**The band gap and mean nearest-neighbour distance of crystals of space group P2_1/m that contain nitrogen as calculated**

Below are 6 crystals of space group P2_1/m that contain nitrogen with their band gap and mean nearest-neighbour distance. All values are calculated, with PBEsol in VASP.

| crystal | band gap (eV) | mean nearest-neighbour distance (Å) |
|---|---|---|
| LaCBrN2 | 3.3 | 1.87 |
| HfSi2N4 | 2.2 | 1.78 |
| HfGe2N4 | 1.8 | 1.87 |
| SiSn2N4 | 1.1 | 1.86 |
| HfSn2N4 | 0.9 | 2.04 |
| TaNb2N3 | 0.0 | 2.18 |

- Where the band gap is larger, the mean nearest-neighbour distance tends to be smaller.
- I note LaCBrN2 and SiSn2N4 as one departure from the rule. The band gap of LaCBrN2 (3.3 eV) is larger than that of SiSn2N4 (1.1 eV), and still its mean nearest-neighbour distance, 1.87 Å, is larger than 1.86 Å.
- The band gap drops steadily as the changing element moves down its group (HfSi2N4 2.2 eV, HfGe2N4 1.8 eV, HfSn2N4 0.9 eV).

Band gaps calculated with PBEsol are usually smaller than measured ones.